### Computed mean nearest-neighbour distance and band gap for films with (100) faces

The table reports mean nearest-neighbour distance and band gap for 9 films with (100) faces. These values were not measured but calculated, with HSE06 in the unnamed plane-wave code.

```
crystal          crystal structure    film  mean nearest-neighbour distance (Å)  band gap (eV)
Mg2ZnSe2S(100)              Cmc2_1   6.2 Å                                2.448           3.52
AlAgHg2S4(100)               I-42m   8.6 Å                                2.318           2.46
Ag3AsS4(100)                Pmn2_1  15.5 Å                                2.306           2.17
Ag2SnSeS2(100)              Cmc2_1  12.2 Å                                2.432           1.85
CdHgS2(100)                 Pna2_1  10.8 Å                                2.483           1.81
Sr2MgSb2(100)               Cmc2_1   4.7 Å                                2.947           1.00
AgSbS(100)                    Pnma  12.3 Å                                2.450           0.97
Zn2GeSnAs4(100)                I-4  11.5 Å                                2.451           0.88
GeSn4Te5(100)                   I4   4.9 Å                                2.819           0.86
```

In most cases, the mean nearest-neighbour distance is smaller where the band gap is larger. Counter to the trend, Mg2ZnSe2S(100) shows a mean nearest-neighbour distance of 2.448 Å, which is larger than the 2.306 Å found for Ag3AsS4(100), even though Mg2ZnSe2S(100) has the larger band gap (3.52 eV against 2.17 eV). Values of the band gap range from 0.86 eV for GeSn4Te5(100) to 3.52 eV for Mg2ZnSe2S(100). For the remaining crystals the mean band gap is 0.91 eV, whereas for the 6 crystals that contain sulfur it is 2.13 eV.